## Minimum direct gaps for a set of crystals that contain germanium

Calculations with mBJ, carried out in VASP, yielded the minimum direct gaps of the 10 crystals that contain germanium shown in the table. The crystal structures had previously been relaxed with PBE. Unlike the other columns, the mean atomic mass is derived directly from the formula rather than calculated.

| crystal | structure | mean atomic mass (u) | minimum direct gap (eV) |
|---|---|---|---|
| SiGeO4 | F-43m | 27 | 6.70 |
| HfGeO4 | Cmmm | 53 | 3.22 |
| SiGe7 | Pmm2 | 67 | 0.47 |
| ZrSi2Ge3N8 | Pm | 34 | 3.27 |
| SiGeO4 | C222_1 | 27 | 6.50 |
| GeCO4 | C2 | 25 | 4.95 |
| MgGeO3 | Cm | 29 | 1.67 |
| RuGe | P2_13 | 87 | 0.29 |
| MgTi2GeO6 | R3 | 29 | 2.28 |
| Si3Ge4Sn | Amm2 | 62 | 0.50 |

A general tendency is observed for the minimum direct gap to fall as the mean atomic mass rises. An exception is formed by HfGeO4 and MgGeO3: HfGeO4 has the higher mean atomic mass (53 u against 29 u), yet its minimum direct gap is larger (3.22 eV against 1.67 eV).

Averaged over the 6 crystals that contain oxygen, the minimum direct gap is 4.22 eV, compared with 1.13 eV for the rest of the table. The minimum direct gap ranges from 0.29 eV for RuGe to 6.70 eV for SiGeO4 (F-43m).